**Overview of minimum direct gaps in crystals of three elements**

For 12 crystals of three elements, we calculated the minimum direct gaps with MS2 in VASP 6.6.1, and the results are collected below. The geometries used here come from an earlier relaxation with PBE. Unlike the other columns, the mean atomic mass comes straight from the formula rather than from the calculations.

<table>
<tr><th>crystal</th><th>mean atomic mass (u)</th><th>minimum direct gap (eV)</th></tr>
<tr><td>Sc2AlN3 (P-3m1)</td><td>26.49</td><td>2.204</td></tr>
<tr><td>LiNbO3 (Pnma)</td><td>29.57</td><td>2.410</td></tr>
<tr><td>Zr3Si3N8 (Pm)</td><td>33.57</td><td>2.145</td></tr>
<tr><td>AgGaS2 (I-42d)</td><td>60.43</td><td>1.220</td></tr>
<tr><td>AlBiO3 (R3c)</td><td>56.79</td><td>3.058</td></tr>
<tr><td>CaCrO4 (I4_1/amd)</td><td>26.01</td><td>2.419</td></tr>
<tr><td>Ti3Si3N8 (Pm)</td><td>24.28</td><td>2.256</td></tr>
<tr><td>GaInP2 (R3m)</td><td>61.62</td><td>0.951</td></tr>
<tr><td>YSc2N3 (P-3m1)</td><td>36.81</td><td>1.029</td></tr>
<tr><td>GaInP2 (P-4m2)</td><td>61.62</td><td>1.202</td></tr>
<tr><td>KFeTe2 (C2/c)</td><td>87.54</td><td>0.673</td></tr>
<tr><td>RbFeTe2 (C2/c)</td><td>99.13</td><td>0.790</td></tr>
</table>

The mean atomic mass and the minimum direct gap run roughly against each other in this table, in that a higher mean atomic mass usually comes with a smaller minimum direct gap. This does not hold for AlBiO3 and Sc2AlN3. The mean atomic mass of AlBiO3 is higher (56.79 u against 26.49 u), but its minimum direct gap of 3.058 eV is larger than the 2.204 eV of Sc2AlN3. Of all the entries, AlBiO3 comes out with the largest minimum direct gap (3.058 eV) and KFeTe2 with the smallest minimum direct gap (0.673 eV). Of the crystals in the table, 3 contain oxygen. Their mean minimum direct gap is 2.629 eV, while that of the others is 1.386 eV.